**Table of work function, mean nearest-neighbour distance, layer spacing and maximum atomic spin moment for sheets that contain phosphorus**

The following table gives work function, mean nearest-neighbour distance, layer spacing and maximum atomic spin moment for 10 sheets that contain phosphorus. Each value is a calculated one. The method is rev-vdW-DF2, and the program is VASP 6.6.1.

```
crystal    work function (eV)  mean nearest-neighbour distance (Å)  layer spacing (Å)  max. spin moment of an atom (μB)
MnCrP2S6                  4.7                                 2.15             6.2813                              3.94
MnBi2P2I2                 4.9                                 2.89            13.6881                              4.07
MnPSe3                    5.0                                 2.32             6.6481                              4.02
NiSnP2Se6                 5.1                                 2.35             6.6199                              1.01
FeCoP2S6                  5.3                                 2.11             6.2757                              3.04
MnFeP2S6                  5.3                                 2.14             6.3168                              3.91
MnNiP2S6                  5.4                                 2.14             6.3790                              4.24
CrPSe4                    5.4                                 2.29             6.3384                              2.80
MnPS3                     5.4                                 2.15             6.4310                              4.27
FePS3                     5.4                                 2.13             6.3015                              3.12
```

- The layer spacing ranges from 6.2757 Å for FeCoP2S6 to 13.6881 Å for MnBi2P2I2.
- The layer spacing tends to follow the mean nearest-neighbour distance. When the mean nearest-neighbour distance is larger, the layer spacing is mostly larger.
- An exception is MnCrP2S6. Its mean nearest-neighbour distance of 2.15 Å is larger than the 2.14 Å of MnFeP2S6. Its layer spacing of 6.2813 Å is smaller than the 6.3168 Å of MnFeP2S6.
- Among these crystals, 6 contain sulfur. Their mean layer spacing is 6.3309 Å. For the rest it is 8.3236 Å.